## Results for films with (001) faces: mean nearest-neighbour distance and surface energy

Using UPET, PET-OMat-S calculations were carried out for 13 films with (001) faces. The table holds their calculated mean nearest-neighbour distance and surface energy.

\begin{tabular}{lrrrr}
\hline
crystal & crystal structure & film & mean nearest-neighbour distance (Å) & surface energy (J/m²) \\
\hline
Ti2CN(001) & Pmmn & 18.1 Å & 2.100 & 3.582 \\
Ni2Cu3(001) & C2/m & 8.0 Å & 2.440 & 2.394 \\
NiCu(001) & C2/m & 7.7 Å & 2.433 & 2.168 \\
Ru2SiGe(001) & P2\_1 & 14.3 Å & 2.411 & 2.028 \\
FeCo2Pd2(001) & C2/m & 10.4 Å & 2.437 & 1.797 \\
LaTiGe2(001) & Cmcm & 8.3 Å & 2.734 & 1.157 \\
ZnPt(001) & P2\_13 & 4.9 Å & 2.525 & 1.132 \\
Pd4Se(001) & P-42\_1c & 8.5 Å & 2.469 & 1.064 \\
TiSe(001) & Pnma & 6.2 Å & 2.565 & 0.567 \\
Cu2Sb(001) & P4/nmm & 18.4 Å & 2.609 & 0.561 \\
ReTeS(001) & F-43m & 15.1 Å & 2.486 & 0.560 \\
In(001) & fcc & 7.2 Å & 3.332 & 0.267 \\
GaHg(001) & P2\_13 & 8.6 Å & 2.794 & 0.126 \\
\hline
\end{tabular}

Crystals with a higher surface energy mostly had a smaller mean nearest-neighbour distance. An exception appeared between LaTiGe2(001) and ReTeS(001). The surface energy was 1.157 J/m² for LaTiGe2(001) and 0.560 J/m² for ReTeS(001), but the mean nearest-neighbour distance was 2.734 Å and 2.486 Å, so the mean nearest-neighbour distance of LaTiGe2(001) was larger. The largest mean nearest-neighbour distance in the table belonged to In(001) (3.332 Å), the smallest to Ti2CN(001) (2.100 Å).